# Computed formation energy and maximum atomic spin moment for crystals of space group Cmmm

We calculated the formation energy and maximum atomic spin moment of 13 crystals of space group Cmmm with PBEsol, using SIESTA, and collected the results in this table. The mean atomic mass is taken from the formula rather than from the calculations.

| crystal | formation energy (eV/atom) | mean atomic mass (u) | max. spin moment of an atom (μB) |
|---|---|---|---|
| MnFeCo | 0.077 | 56.6 | 2.46 |
| CoNiPd2 | 0.067 | 82.6 | 1.95 |
| Fe7Pt | 0.048 | 73.2 | 2.65 |
| Fe4Co5Ni | 0.021 | 57.7 | 2.57 |
| Fe3Co2Ni | 0.001 | 57.3 | 2.73 |
| Fe2Ni9Pd | −0.045 | 62.2 | 2.86 |
| Fe2Ni9Pt | −0.071 | 69.6 | 2.89 |
| VSnS4 | −0.544 | 49.6 | 1.22 |
| Nb2Cr3WN6 | −0.882 | 50.8 | 2.37 |
| CrPbO4 | −1.286 | 53.9 | 1.98 |
| ZrV3N4 | −1.567 | 37.5 | 0.70 |
| VGeO4 | −2.075 | 31.3 | 0.91 |
| TaNb2VO8 | −2.808 | 45.5 | 1.83 |

- On the whole, a higher mean atomic mass goes along with a larger maximum atomic spin moment in this table.
- CoNiPd2 doesn't follow this tendency: its mean atomic mass is higher than that of Fe3Co2Ni (82.6 u against 57.3 u), yet its maximum atomic spin moment is smaller (1.95 μB against 2.73 μB).
- The mean maximum atomic spin moment is 1.17 μB across the 4 crystals that contain vanadium, compared with 2.50 μB across the others.